For 7 crystals of the NiAs type, the table gives the maximum atomic spin moment and Fermi velocity as calculated with PBEsol. The calculations were run in Quantum ESPRESSO. The calculations start from structures that were relaxed earlier with PBE. The mean atomic mass follows from the formula of each crystal, so it is known before any calculation is run.

```
crystal  max. spin moment of an atom (μB)  mean Fermi velocity (×10⁵ m/s)  mean atomic mass (u)
MnTe                                3.865                             4.1                 91.27
MnSe                                3.922                             4.0                 66.95
MnAs                                2.909                             3.5                 64.93
CrSe                                3.445                             3.4                 65.48
AlCo                                0.733                             3.3                 42.96
CoCu                                1.711                             3.3                 61.24
CoIr                                1.738                             3.1                125.58
```

Of the crystals in the table, MnSe has the largest maximum atomic spin moment, at 3.922 μB, and AlCo has the smallest, at 0.733 μB. The Fermi velocity mostly follows the maximum atomic spin moment, so that a larger maximum atomic spin moment tends to come with a higher Fermi velocity. AlCo and CoIr are one counterexample. The maximum atomic spin moment of CoIr (1.738 μB) is larger than that of AlCo (0.733 μB), but the Fermi velocity of CoIr (3.1 ×10⁵ m/s) is lower than that of AlCo (3.3 ×10⁵ m/s).